Calculated Fermi velocity and volume per atom for crystals of space group R3m

We calculated Fermi velocity and volume per atom for 9 crystals of space group R3m with PBEsol in Quantum ESPRESSO 7.5, and the results are collected in the table below. One caveat: not all of these crystals are known to be makeable, and calculations of this kind do not settle that. Some are paper-only.

```
crystal   mean Fermi velocity (×10⁵ m/s)  volume per atom (Å³)
AuSbTeSe                             9.3                24.308
KTiPBr                               1.0                23.353
KTiPCl                               1.0                21.729
InBSbAs                              8.8                20.755
NiAgPI                               3.4                19.944
Cu2AsBr                              5.1                19.692
VInGe2                               4.1                18.547
Ta2AlC                               5.6                14.116
NbSiCN                               4.7                 9.362
```

We could not find any clear link between volume per atom and Fermi velocity in these results.